# Computed values of lattice parameter a, formation energy and density for crystals of space group P4/nmm that contain arsenic

UPET calculations at the PET-OMAD-S level were carried out for 8 crystals of space group P4/nmm that contain arsenic, and the resulting lattice parameter a, formation energy and density are tabulated below. The mean atomic mass given in the table is derived from the formula, not from the calculations.

```json
[
  {"crystal": "SrAu2As2", "a (Å)": 4.475, "mean atomic mass (u)": 126, "formation energy (eV/atom)": -0.51, "density (g/cm³)": 9.73},
  {"crystal": "MoSiAs", "a (Å)": 3.454, "mean atomic mass (u)": 66, "formation energy (eV/atom)": -0.37, "density (g/cm³)": 7.30},
  {"crystal": "SrPd2As2", "a (Å)": 4.425, "mean atomic mass (u)": 90, "formation energy (eV/atom)": -0.79, "density (g/cm³)": 7.65},
  {"crystal": "LaCuAs2", "a (Å)": 3.983, "mean atomic mass (u)": 88, "formation energy (eV/atom)": -0.89, "density (g/cm³)": 7.21},
  {"crystal": "YCuAsP", "a (Å)": 3.780, "mean atomic mass (u)": 65, "formation energy (eV/atom)": -0.96, "density (g/cm³)": 6.24},
  {"crystal": "YCuAs2", "a (Å)": 3.860, "mean atomic mass (u)": 76, "formation energy (eV/atom)": -0.87, "density (g/cm³)": 6.93},
  {"crystal": "ScCuAs2", "a (Å)": 3.745, "mean atomic mass (u)": 65, "formation energy (eV/atom)": -0.76, "density (g/cm³)": 6.56},
  {"crystal": "NbSiAs", "a (Å)": 3.476, "mean atomic mass (u)": 65, "formation energy (eV/atom)": -0.67, "density (g/cm³)": 6.83}
]
```

Of all entries, the lattice parameter a is largest for SrAu2As2 (4.475 Å) and smallest for MoSiAs (3.454 Å). The lattice parameter a is mostly larger where the mean atomic mass is higher.

An exception is formed by MoSiAs and YCuAsP: the mean atomic mass of MoSiAs (66 u) is higher than that of YCuAsP (65 u), yet its lattice parameter a (3.454 Å) is smaller than that of YCuAsP (3.780 Å). A steady rise of the lattice parameter a is observed down the group in the series ScCuAs2 3.745 Å, YCuAs2 3.860 Å, LaCuAs2 3.983 Å, in which only one element is changed.